## Elastic constant C11 and mean nearest-neighbour distance of crystals of space group P4/mmm that contain selenium

Calculations with SevenNet-l3i5 in SevenNet 0.13.0 give the elastic constant C11 and mean nearest-neighbour distance of 10 crystals of space group P4/mmm that contain selenium, collected in the table below. Whether all of these crystals can be made is a question such calculations do not answer, and a few exist only on paper.

| crystal | C11 (GPa) | mean nearest-neighbour distance (Å) |
|---|---|---|
| Hg4Te2SeS | 69.5 | 2.8852 |
| Cd4Te2SeS | 89.7 | 2.8743 |
| BaSn2PbSe6 | 6.5 | 2.8419 |
| Cd2SeS | 104.4 | 2.8141 |
| Mg3Ag2P2Se | 115.5 | 2.6949 |
| Zn4Te2SeS | 98.0 | 2.6704 |
| Mg6TeSe2S3 | 114.4 | 2.6568 |
| CaCuSe2 | 113.7 | 2.6054 |
| CaRuSeO2 | 231.8 | 2.2561 |
| NbSeF2 | 249.3 | 2.1831 |

Where the elastic constant C11 is higher, the mean nearest-neighbour distance is mostly smaller. The tendency has exceptions, among them Mg3Ag2P2Se and CaCuSe2. Although the elastic constant C11 of Mg3Ag2P2Se is higher, at 115.5 GPa against 113.7 GPa, its mean nearest-neighbour distance is larger: 2.6949 Å against 2.6054 Å. Along Zn4Te2SeS 98.0 GPa, Cd4Te2SeS 89.7 GPa, Hg4Te2SeS 69.5 GPa, with a single element moving down its group, the elastic constant C11 goes down without a break. Looking at elastic constant C11 alone, NbSeF2 leads with 249.3 GPa, and BaSn2PbSe6 trails with 6.5 GPa.